The following 13 crystals of space group I4/mmm were calculated with PET-OMat-S in UPET. The table gives their density and formation energy.

\begin{tabular}{lrr}
\hline
crystal & density (g/cm³) & formation energy (eV/atom) \\
\hline
Ta8Co & 16.0 & -0.03 \\
NiCu3 & 9.0 & 0.01 \\
Fe2Co3 & 8.4 & -0.03 \\
TiRu2CN2 & 8.1 & 0.06 \\
ThMn2Si2 & 8.0 & -0.64 \\
ZrGa2Fe2 & 7.4 & -0.26 \\
Al2FeNi5 & 7.3 & -0.37 \\
NdNi2Si2 & 6.7 & -0.81 \\
YNi2P2 & 6.3 & -1.03 \\
BaCdSb2 & 6.2 & -0.60 \\
BaMg2Ge2 & 4.4 & -0.48 \\
MnBe12 & 2.6 & -0.09 \\
K4Na2MnCl8 & 2.0 & -1.88 \\
\hline
\end{tabular}

The formation energy mostly increases along with the density, with some exceptions. ThMn2Si2 is an exception to this: its density is higher than that of MnBe12 (8.0 g/cm³ against 2.6 g/cm³), yet its formation energy is lower (-0.64 eV/atom against -0.09 eV/atom). The comparison of NdNi2Si2 with BaMg2Ge2 gives another exception. Although NdNi2Si2 has a higher density (6.7 g/cm³ versus 4.4 g/cm³), its formation energy is lower: -0.81 eV/atom against -0.48 eV/atom for BaMg2Ge2. Splitting the table, the 3 crystals that contain manganese give a mean density of 4.2 g/cm³ and the others a mean of 8.0 g/cm³. At 16.0 g/cm³, the density of Ta8Co is the highest in the set. The density of K4Na2MnCl8, 2.0 g/cm³, is the lowest.